# Calculated surface energy and mean nearest-neighbour distance for films with (010) faces that contain arsenic

The table below holds surface energy and mean nearest-neighbour distance for 11 films with (010) faces that contain arsenic. All values were calculated with PET-OMat-S using UPET.

```json
[
  {"crystal": "AlIn2As3(010)", "crystal structure": "Imm2", "film": "6.3 Å", "surface energy (J/m²)": 0.512, "mean nearest-neighbour distance (Å)": 2.5697},
  {"crystal": "TaNb3As2P2(010)", "crystal structure": "Cm", "film": "6.8 Å", "surface energy (J/m²)": 2.333, "mean nearest-neighbour distance (Å)": 2.4977},
  {"crystal": "BaNi2As2(010)", "crystal structure": "C2/m", "film": "8.4 Å", "surface energy (J/m²)": 0.539, "mean nearest-neighbour distance (Å)": 2.5011},
  {"crystal": "MgGeAs2(010)", "crystal structure": "Pna2_1", "film": "4.2 Å", "surface energy (J/m²)": 0.446, "mean nearest-neighbour distance (Å)": 2.4256},
  {"crystal": "CoPdAs(010)", "crystal structure": "Pnma", "film": "3.7 Å", "surface energy (J/m²)": 1.258, "mean nearest-neighbour distance (Å)": 2.3926},
  {"crystal": "AlIn2SbAs2(010)", "crystal structure": "Imm2", "film": "4.3 Å", "surface energy (J/m²)": 0.400, "mean nearest-neighbour distance (Å)": 2.5896},
  {"crystal": "Ru2AsP(010)", "crystal structure": "Pmc2_1", "film": "6.5 Å", "surface energy (J/m²)": 1.822, "mean nearest-neighbour distance (Å)": 2.2552},
  {"crystal": "Sr3As4(010)", "crystal structure": "Fdd2", "film": "4.4 Å", "surface energy (J/m²)": 0.450, "mean nearest-neighbour distance (Å)": 2.7842},
  {"crystal": "Al2SbAs(010)", "crystal structure": "Cm", "film": "5.3 Å", "surface energy (J/m²)": 0.190, "mean nearest-neighbour distance (Å)": 2.6740},
  {"crystal": "Ga3AlAs4(010)", "crystal structure": "Cm", "film": "10.2 Å", "surface energy (J/m²)": 0.522, "mean nearest-neighbour distance (Å)": 2.4657},
  {"crystal": "InAs(010)", "crystal structure": "rock salt", "film": "12.3 Å", "surface energy (J/m²)": 0.414, "mean nearest-neighbour distance (Å)": 2.7984}
]
```

Of all entries, TaNb3As2P2(010) has the highest surface energy and Al2SbAs(010) the lowest (2.333 J/m² and 0.190 J/m²). Where the surface energy is higher, the mean nearest-neighbour distance is mostly smaller. Exception: BaNi2As2(010) has the higher surface energy (0.539 J/m² vs 0.446 J/m² for MgGeAs2(010)), but its mean nearest-neighbour distance is larger (2.5011 Å vs 2.4256 Å). Mean surface energy: 0.406 J/m² for the 4 crystals that contain aluminium, 1.037 J/m² for the others.